Each of the 9 silver-doped crystals that contain oxygen in this table comes with its gap between filled and empty levels and substitution energy, as calculated with r2SCAN+rVV10 in the unnamed code.

```
crystal,crystal structure,defect,gap between filled and empty levels (eV),substitution energy (eV)
SrTiO3,I4/mcm,"Ag-doped, cell of 40 atoms",0.000,11.814
Mg2GeO4,spinel,"Ag-doped, cell of 56 atoms",0.000,7.212
In2Si2O7,C2/m,"Ag-doped, cell of 33 atoms",0.701,5.935
MnNiHO3,Cmc2_1,"Ag-doped, cell of 24 atoms",0.234,5.178
ZnO,zinc blende,"Ag-doped, cell of 32 atoms",0.000,4.223
LiNbO3,R3c,"Ag-doped, cell of 40 atoms",2.772,4.170
PbO,Pbcm,"Ag-doped, cell of 32 atoms",0.502,3.267
CuSiO3,Pmma,"Ag-doped, cell of 40 atoms",1.133,1.967
YCuO2,R-3m,"Ag-doped, cell of 28 atoms",2.910,0.502
```

The substitution energy barely differs between Ag-doped ZnO (4.223 eV) and Ag-doped LiNbO3 (4.170 eV), but the gap between filled and empty levels clearly does, at 0.000 eV and 2.772 eV. A higher substitution energy mostly comes with a smaller gap between filled and empty levels. Not every crystal fits. Ag-doped In2Si2O7 has a substitution energy of 5.935 eV and Ag-doped ZnO one of 4.223 eV, so the substitution energy of Ag-doped In2Si2O7 is higher. Yet the gap between filled and empty levels of Ag-doped In2Si2O7 is larger: 0.701 eV against 0.000 eV.